The change in volume per atom and distance to the site's neighbours in the following table are calculated values. They were obtained with PET-OMat-S in UPET 0.3.1 for 12 point defects in crystals that contain oxygen.

| crystal | crystal structure | defect | change in volume (%) | mean distance to neighbours (Å) |
|---|---|---|---|---|
| Ta2O5 | Pmmn | 10% Si | 9.8 | 2.6192 |
| NaLiNb2O6 | R3 | Pb-doped, cell of 40 atoms | 5.2 | 2.5483 |
| CdO | rock salt | 6.25% As | 4.3 | 2.5986 |
| MgO | rock salt | 6.25% F | 3.2 | 2.2427 |
| Zn2Sn3O8 | P6_3mc | P-doped, cell of 26 atoms | 2.5 | 2.5195 |
| ZnMoO4 | P2/c | In-doped, cell of 24 atoms | 2.3 | 2.1729 |
| Li2PdO2 | Immm | F-doped, cell of 45 atoms | 0.6 | 2.1059 |
| LaAlO3 | Imma | Ge-doped, cell of 40 atoms | 0.4 | 1.9092 |
| HfGeO4 | Cmmm | Al-doped, cell of 24 atoms | −0.1 | 1.9722 |
| MgZn5O6 | Cm | Cu-doped, cell of 36 atoms | −0.2 | 2.0177 |
| MgZnO2 | R3m | Ni-doped, cell of 28 atoms | −0.2 | 1.9979 |
| Li2TaNbO6 | R-3 | Mo-doped, cell of 40 atoms | −0.3 | 1.9836 |

Crystals with a larger change in volume per atom tend to have a larger distance to the site's neighbours as well. Ge-doped LaAlO3 and Cu-doped MgZn5O6 go against this tendency. The change in volume per atom is 0.4 % for Ge-doped LaAlO3 and −0.2 % for Cu-doped MgZn5O6, so it is larger for Ge-doped LaAlO3, but the distance to the site's neighbours of Ge-doped LaAlO3 is smaller: 1.9092 Å compared with 2.0177 Å.